Crystals that contain carbon and their density of states near the Fermi level, density and volume per atom

For 10 crystals that contain carbon, the density of states near the Fermi level, density and volume per atom were obtained from BLYP calculations carried out with VASP 6.6.1, and the results are collected in the following table. The column for mean atomic mass follows from the formula of each crystal and does not depend on the calculations.

| crystal | structure | DOS within 0.2 eV of the Fermi level (states/eV per atom) | density (g/cm³) | volume per atom (Å³) | mean atomic mass (u) |
|---|---|---|---|---|---|
| Zr3HfC4 | P4/mmm | 0.1 | 7.8 | 13.4 | 63 |
| ZrC | rock salt | 0.2 | 6.3 | 13.5 | 52 |
| ZrTi3C4 | Cmmm | 0.2 | 5.2 | 11.3 | 35 |
| Zr3TaC4 | Cmmm | 0.2 | 8.0 | 13.0 | 63 |
| Zr3NbC4 | Cmmm | 0.3 | 6.6 | 13.0 | 52 |
| ZrTa3C4 | Cmmm | 0.3 | 11.8 | 12.0 | 85 |
| TaC | rock salt | 0.3 | 13.8 | 11.6 | 96 |
| Zr3VC4 | Cmmm | 0.4 | 6.2 | 12.5 | 47 |
| HfMoCN | R3m | 0.4 | 10.7 | 11.6 | 75 |
| Ti2CN | R3m | 0.5 | 3.9 | 13.0 | 30 |

As a rule, those crystals whose density is higher also have a mean atomic mass that is higher. Replacing one element by its heavier congeners gives Zr3VC4 6.2 g/cm³, Zr3NbC4 6.6 g/cm³, Zr3TaC4 8.0 g/cm³, and the density increases each time. Of all the entries, TaC shows the highest density (13.8 g/cm³) and Ti2CN the lowest (3.9 g/cm³). Volumes calculated with BLYP tend to be slightly larger than measured ones, so the densities are slightly too low.